This screening covers 7 crystals of space group I-42m. For each crystal, the effective hole mass, electronic permittivity and density were computed at the r2SCAN level using the unnamed code.

```
crystal     hole mass (mₑ)  electronic relative permittivity  density (g/cm³)
KNa2SbS4              1.13                               4.0             2.77
Zn2GaAgS4             0.60                               5.9             4.42
Sc2CuAgS4             1.30                               6.8             3.62
BaNa2SiTe4            0.73                               5.4             4.25
NaMg2AlTe4            0.52                               5.0             3.72
Mg2AlAgS4             1.77                               4.4             2.95
Zn2AlCuTe4            0.32                               8.2             5.43
```

Sorting by electronic permittivity roughly sorts the crystals by density as well. Where the electronic permittivity is higher, the density is usually higher. An example against the trend is Sc2CuAgS4. Its electronic permittivity of 6.8 exceeds the 5.4 of BaNa2SiTe4. Its density of 3.62 g/cm³ is nonetheless lower than that of BaNa2SiTe4, which is 4.25 g/cm³. Splitting the table helps here. The 4 crystals that contain sulfur average 3.44 g/cm³ in density, and the rest average 4.47 g/cm³. Of all crystals listed, Zn2AlCuTe4 has the highest density (5.43 g/cm³). KNa2SbS4 has the lowest density (2.77 g/cm³).